Below are the maximum shift of a host atom, outward shift of the neighbours and defect formation energy of 9 point defects in crystals that contain indium. The calculations used PBEsol as implemented in VASP.

| crystal | crystal structure | defect | max. shift of a host atom (Å) | mean outward shift of neighbours (Å) | defect formation energy (eV) |
|---|---|---|---|---|---|
| GaIn3N4 | P3m1 | In-on-Ga antisite (site 2 of 2), cell of 48 atoms | 0.17 | 0.160 | 0.6 |
| InGaZnO4 | R3m | Ga vacancy, cell of 27 atoms | 0.44 | 0.170 | 8.6 |
| AlInBN3 | Cm | In-on-Al antisite (site 1 of 2), cell of 36 atoms | 0.30 | 0.202 | 3.7 |
| ScInN2 | Pmm2 | Sc-on-In antisite (site 1 of 3), cell of 24 atoms | 0.08 | -0.056 | -4.6 |
| InAgTeS | R3m | Ag-on-S antisite, cell of 28 atoms | 0.15 | 0.060 | 1.6 |
| AlGaIn2As4 | Pmm2 | Al-on-As antisite (next to 2 Al and 2 Ga), cell of 32 atoms | 0.14 | 0.059 | 2.8 |
| ScInCo6N2 | P4/mmm | Co vacancy (site 2 of 3), cell of 39 atoms | 0.10 | 0.033 | 0.3 |
| GaIn3As2P2 | Pmm2 | As vacancy (next to 4 In), cell of 31 atoms | 0.53 | -0.261 | 2.2 |
| In6SbAs2P3 | P-4m2 | In-on-As antisite, cell of 24 atoms | 0.14 | 0.121 | 2.0 |

Compared pair by pair, the crystal whose maximum shift of a host atom is larger usually has the higher defect formation energy too. The In-on-Ga antisite in GaIn3N4 and the Al-on-As antisite in AlGaIn2As4 go against this tendency. The In-on-Ga antisite in GaIn3N4 has the larger maximum shift of a host atom (0.17 Å against 0.14 Å), yet its defect formation energy is lower: 0.6 eV against 2.8 eV. The maximum shift of a host atom is largest for the As vacancy in GaIn3As2P2, at 0.53 Å, and smallest for the Sc-on-In antisite in ScInN2, at 0.08 Å. The 4 crystals that contain gallium have a mean maximum shift of a host atom of 0.32 Å, the others a mean of 0.15 Å. Defect energies are given for neutral defects, with atoms exchanged with the pure elements.